# Table of crystals of space group Pm with their minimum direct gaps

The following table collects calculated minimum direct gaps for 9 crystals of space group Pm. We obtain them with G0W0@PBEsol in VASP 6.6.1. We use crystal structures that PBEsol relaxed beforehand. The formula alone fixes the mean atomic mass, so this column does not depend on the calculations.

```
crystal     minimum direct gap (eV)  mean atomic mass (u)
Ga4SeS3                       2.802                  56.8
CdSiH2O4                      4.561                  25.8
ZrHfGeSnO8                    3.810                  49.1
AlGa2InAs4                    1.163                  72.6
Na2TeH2O                      3.436                  31.9
Al4As3P                       2.343                  45.5
Sn4TeSeS2                     0.971                  93.2
ScAl2GaN4                     4.456                  28.1
YSc2AlN4                      2.985                  32.7
```

The minimum direct gap ranges from 0.971 eV for Sn4TeSeS2 to 4.561 eV for CdSiH2O4. As a rule, the mean atomic mass is lower where the minimum direct gap is larger. The tendency does not hold for ZrHfGeSnO8 and YSc2AlN4. Although ZrHfGeSnO8 has a larger minimum direct gap (3.810 eV against 2.985 eV), its mean atomic mass is higher than that of YSc2AlN4 (49.1 u against 32.7 u). Crystals that contain oxygen, 3 in this table, reach a mean minimum direct gap of 3.936 eV, while the others average 2.453 eV. Some of these crystals exist only on paper, and calculations like these cannot show whether all of them can be made.